Computed values for crystals of space group Amm2 that contain silicon: lattice parameter c, lattice parameter b, formation energy and mean nearest-neighbour distance

Here is what I got for 6 crystals of space group Amm2 that contain silicon. The table lists their lattice parameter c, lattice parameter b, formation energy and mean nearest-neighbour distance, all calculated with BEEF-vdW in VASP.

| crystal | c (Å) | b (Å) | formation energy (eV/atom) | mean nearest-neighbour distance (Å) |
|---|---|---|---|---|
| La2SiGe | 11.314 | 4.61 | -0.757 | 2.8939 |
| La2AlSi | 11.580 | 4.58 | -0.586 | 2.8916 |
| La2InSi | 11.759 | 4.70 | -0.547 | 3.0110 |
| La2ZnSi | 11.477 | 4.44 | -0.519 | 2.8903 |
| W2Si3Ge | 7.965 | 4.60 | -0.179 | 2.6268 |
| W2SiGe3 | 8.187 | 4.69 | 0.043 | 2.6728 |

Of all the entries, La2InSi comes out with the largest lattice parameter c (11.759 Å), while the smallest lattice parameter c belongs to W2Si3Ge (7.965 Å). Crystals with a larger lattice parameter c mostly have a larger mean nearest-neighbour distance as well, though not in every case.

One case that doesn't fit is La2AlSi compared with La2SiGe. The lattice parameter c of La2AlSi is 11.580 Å and that of La2SiGe is 11.314 Å, but the mean nearest-neighbour distance of La2AlSi (2.8916 Å) is smaller than the 2.8939 Å of La2SiGe. Taking only the 3 crystals that contain germanium, the average lattice parameter c is 9.155 Å. The remaining crystals average 11.605 Å.